For each of 8 elemental crystals, the table gives the elastic constant C44, volume per atom and elastic constant C12, computed with PET-OMAD-S using the UPET code.

```
crystal,structure,C44 (GPa),volume per atom (Å³),C12 (GPa)
Ti,fcc,50.3,16.666,103.51
Zr,bcc,19.8,21.771,88.62
Ag,fcc,53.4,16.603,94.98
Na,I4/mmm,6.0,36.240,8.01
Si,diamond,62.4,20.048,63.02
Sn,fcc,11.8,26.303,55.20
Sc,hcp,26.0,23.631,30.79
Sn,R-3,20.0,30.540,24.55
```

- The volume per atom spans the range from 16.603 Å³ for Ag to 36.240 Å³ for Na.
- On the whole, crystals with a higher elastic constant C12 have a smaller volume per atom, though the rule is not strict.
- One pair that breaks the pattern is Ti and Ag. Although Ti has a higher elastic constant C12 (103.51 GPa, compared with 94.98 GPa for Ag), its volume per atom is larger (16.666 Å³, compared with 16.603 Å³).